# Table of crystals of space group R3 that contain germanium: maximum zone-centre phonon frequency without LO shift, minimum optical phonon frequency, Poisson's ratio and elastic constant C33

Calculated maximum zone-centre phonon frequency without LO shift, minimum optical phonon frequency, Poisson's ratio and elastic constant C33 are given for 16 crystals of space group R3 that contain germanium. The calculations were done with PET-OMAD-S in UPET 0.3.1.

```
crystal,"max. phonon at Γ, no LO shift (cm⁻¹)",min. optical phonon at Γ (cm⁻¹),Poisson's ratio,C33 (GPa)
Nb3V3GaGe,232.73,112.7,0.3402,222.26
Mg2HfGeSe6,241.38,62.0,0.3336,84.38
Mg2TiGeSe6,266.23,66.0,0.3448,81.81
Ti3V3GaGe,270.03,121.4,0.3387,188.87
Mg2SiGeSe6,342.41,91.7,0.2979,98.36
Ni4Si3Ge,369.32,108.6,0.4021,211.85
Co4Si3Ge,420.83,171.5,0.2830,363.14
Ru4Si3Ge,425.87,132.8,0.3025,333.49
Si13Ge,501.24,124.7,0.2581,168.97
MgCdGe2O6,674.99,128.8,0.3059,232.84
MgZnGe2O6,677.98,130.6,0.3049,262.66
Zn2Ge2N3Cl3,712.90,71.1,0.3503,153.89
Mg2Ge2N3Cl3,740.89,83.7,0.3176,82.63
Si5GeSnC5,778.71,140.4,0.2209,347.71
Ge3Sn3N8,789.18,89.9,0.3214,277.58
Si3Ge3N8,894.01,165.2,0.2785,444.07
```

Of all entries, the Poisson's ratio of Ni4Si3Ge is highest (0.4021). That of Si5GeSnC5 is lowest (0.2209). On the whole, the Poisson's ratio is lower in crystals whose minimum optical phonon frequency is higher. The trend is not without exceptions. One exception is Ni4Si3Ge compared with Mg2HfGeSe6: Ni4Si3Ge has the higher minimum optical phonon frequency of the two (108.6 cm⁻¹ against 62.0 cm⁻¹), yet its Poisson's ratio is higher (0.4021 against 0.3336).